### Elastic constant C13 and Young's modulus of crystals of space group P3m1

Here we look at 13 crystals of space group P3m1. Their elastic constant C13 and Young's modulus, given in the table, come from calculations with PET-OMat-S+D3(BJ) carried out in UPET.

```
crystal	C13 (GPa)	Young's modulus (GPa)
Ga5InP6	35.8	109
MgZn2CdSe4	37.0	52
Be2PI	7.9	52
Ga2InAs3	33.3	79
Zn2HgTe3	29.0	46
ScGaInN3	98.5	247
GaIn3S4	13.3	40
MgZn2SeS2	40.7	64
AlInAsP	36.7	83
ZnCdTe2	28.2	41
Ga2InSb3	25.3	59
Zn3HgSeS3	42.4	70
Ga2InP3	39.6	101
```

As a rule, though not without exceptions, a higher Young's modulus goes together with a higher elastic constant C13 in this table. One exception is Ga5InP6 compared with MgZn2SeS2. Its Young's modulus of 109 GPa exceeds the 64 GPa of MgZn2SeS2, while its elastic constant C13 of 35.8 GPa is lower than the 40.7 GPa of MgZn2SeS2. The same kind of reversal occurs for Ga2InAs3 relative to MgZn2CdSe4. Here Ga2InAs3 is the crystal with the higher Young's modulus, 79 GPa as opposed to 52 GPa, while its elastic constant C13 turns out to be lower than that of MgZn2CdSe4 (33.3 GPa against 37.0 GPa).